In this section we turn to 16 crystals of space group P3m1, whose mean nearest-neighbour distance and maximum zone-centre phonon frequency without LO shift were calculated with MACE-MPA-0 using MACE 0.3.16 and are set out in the table below.

```
crystal     mean nearest-neighbour distance (Å)  max. phonon at Γ, no LO shift (cm⁻¹)
Hg5PbTe5Se                                 2.87                                   138
TaNbMo                                     2.78                                   205
CoRhRu                                     2.58                                   238
Al3Pt4Ir                                   2.55                                   369
GaIn5As5N                                  2.53                                   515
TaCo2Cu                                    2.51                                   231
AlGa4InP6                                  2.41                                   419
ZnBeCdS3                                   2.26                                   533
La2YSc3O9                                  2.24                                   607
TiNbWC3                                    2.18                                   635
HfSi2GeS8                                  2.17                                   489
TaWMoC3                                    2.15                                   577
TaCr4CN4                                   2.05                                   549
MgZnGeO3                                   2.01                                   561
Al2GaInN4                                  1.94                                   786
AlInBN3                                    1.79                                  1082
```

The mean nearest-neighbour distances range from 1.79 Å for AlInBN3 up to 2.87 Å for Hg5PbTe5Se. Comparing the mean nearest-neighbour distance with the maximum zone-centre phonon frequency without LO shift, one finds that a larger mean nearest-neighbour distance goes with a lower maximum zone-centre phonon frequency without LO shift in most of the table. The tendency does not hold everywhere. Compared with TaCr4CN4, La2YSc3O9 has the larger mean nearest-neighbour distance (2.24 Å against 2.05 Å) but a maximum zone-centre phonon frequency without LO shift that is higher, 607 cm⁻¹ against 549 cm⁻¹. TiNbWC3 and MgZnGeO3 form another such case. The mean nearest-neighbour distance of TiNbWC3 (2.18 Å) is larger than that of MgZnGeO3 (2.01 Å), and still the maximum zone-centre phonon frequency without LO shift of TiNbWC3 is higher, at 635 cm⁻¹ compared with 561 cm⁻¹. The calculations leave open whether all of the crystals considered can be made, and a number of them exist only on paper.